For 8 point defects in crystals that contain beryllium, gap between filled and empty levels and maximum shift of a host atom were computed. The method was PBEsol, and the program was VASP. The table shows the results.

```
crystal,crystal structure,defect,gap between filled and empty levels (eV),max. shift of a host atom (Å)
Be4CdSe2S3,R3m,"O interstitial, cell of 31 atoms",1.44,0.386
BeCd3Se2S2,P3m1,"S-on-Se antisite (next to 3 Be and 1 Cd), cell of 32 atoms",0.82,0.100
BeSiN2,I-42d,"Be-on-Si antisite, cell of 32 atoms",0.00,0.039
ZnBe2CdO4,Pm,"Zn-on-Cd antisite, cell of 32 atoms",1.54,0.204
BeSe,wurtzite,"Be interstitial, −3% biaxial strain in the (0001) plane, cell of 37 atoms",1.50,0.515
Be5SO4,R3m,"O vacancy (site 3 of 4), cell of 39 atoms",0.68,0.060
ZnBe3SeO3,Pm,"Zn interstitial, cell of 33 atoms",1.40,2.194
Zn3BeS4,R3m,"Zn vacancy (site 2 of 3), cell of 31 atoms",0.00,0.120
```

The maximum shift of a host atom is largest for the Zn interstitial in ZnBe3SeO3 (2.194 Å) and smallest for the Be-on-Si antisite in BeSiN2 (0.039 Å). Sorted by gap between filled and empty levels, the crystals show a mostly rising maximum shift of a host atom. A crystal with a larger gap between filled and empty levels usually has a larger maximum shift of a host atom. The Zn-on-Cd antisite in ZnBe2CdO4 does not follow this. Its gap between filled and empty levels is larger than that of the Zn interstitial in ZnBe3SeO3, 1.54 eV against 1.40 eV. Yet its maximum shift of a host atom is smaller: 0.204 Å against 2.194 Å. The mean maximum shift of a host atom is 0.799 Å for the 4 crystals that contain selenium. It is 0.106 Å for the rest.